Calculated Fermi velocity and net spin moment per atom for crystals that contain iron

The table below lists 7 crystals that contain iron with their Fermi velocity and net spin moment per atom, all of them calculated with PBE in GPAW. All crystal structures had been relaxed with rev-vdW-DF2 before these calculations were run.

\begin{tabular}{lrrr}
\hline
crystal & structure & mean Fermi velocity (×10⁵ m/s) & net moment per atom (μB) \\
\hline
FeCl2 & fluorite & 0.4 & 1.333 \\
FeCl2 & P-3m1 & 1.4 & 1.333 \\
FeCl2 & CdI2 type & 1.4 & 1.333 \\
ZnFeSe2 & P-4m2 & 1.5 & 0.985 \\
FeCl2 & R-3m & 1.7 & 1.333 \\
FeNiSe2 & P-4m2 & 2.5 & 0.391 \\
Fe2PCl & P4mm & 2.6 & 1.083 \\
\hline
\end{tabular}

If you sort by Fermi velocity, the net spin moments per atom tend to drop as you go, so a higher Fermi velocity mostly goes with a smaller net spin moment per atom. Compare FeCl2 (R-3m) with ZnFeSe2. The Fermi velocity is higher for FeCl2 (R-3m) (1.7 ×10⁵ m/s against 1.5 ×10⁵ m/s), but the net spin moment per atom of FeCl2 (R-3m) is larger (1.333 μB against 0.985 μB). Fe2PCl comes out with the highest Fermi velocity in the table, 2.6 ×10⁵ m/s, while FeCl2 (fluorite) has the lowest, 0.4 ×10⁵ m/s.